For each of 10 films with (100) faces, the table lists the minimum direct gap, electron affinity and ionisation energy. These are computed values, obtained with LAK as implemented in VASP 6.6.1. The calculations used structures that had first been relaxed with r2SCAN.

| crystal | crystal structure | film | minimum direct gap (eV) | electron affinity (eV) | ionisation energy (eV) |
|---|---|---|---|---|---|
| RbO(100) | Immm | 12.5 Å | 1.425 | 0.7 | 2.139 |
| In3SbAsP(100) | Imm2 | 4.4 Å | 1.332 | 3.6 | 4.901 |
| Si3Sn(100) | C2/m | 6.6 Å, H-capped | 1.741 | 3.2 | 4.960 |
| Ge(100) | P4_32_12 | 11.9 Å, H-capped | 1.579 | 3.5 | 5.094 |
| Hg5TeSe4(100) | I-4m2 | 8.8 Å | 0.774 | 4.6 | 5.326 |
| B3P2N(100) | Imm2 | 6.0 Å | 1.798 | 4.4 | 5.883 |
| LiC(100) | Immm | 7.3 Å | 4.114 | 2.3 | 6.293 |
| PbHBrO(100) | Pnma | 10.9 Å | 3.596 | 3.4 | 6.875 |
| SnO2(100) | Pbcn | 9.5 Å | 1.862 | 6.6 | 8.328 |
| SiO2(100) | rutile | 10.5 Å | 5.681 | 3.4 | 9.102 |

There is a tendency for the ionisation energy to be higher when the minimum direct gap is larger. Compare RbO(100) with Hg5TeSe4(100). The minimum direct gap of RbO(100) is larger (1.425 eV against 0.774 eV), while its ionisation energy is lower (2.139 eV against 5.326 eV), contrary to the tendency.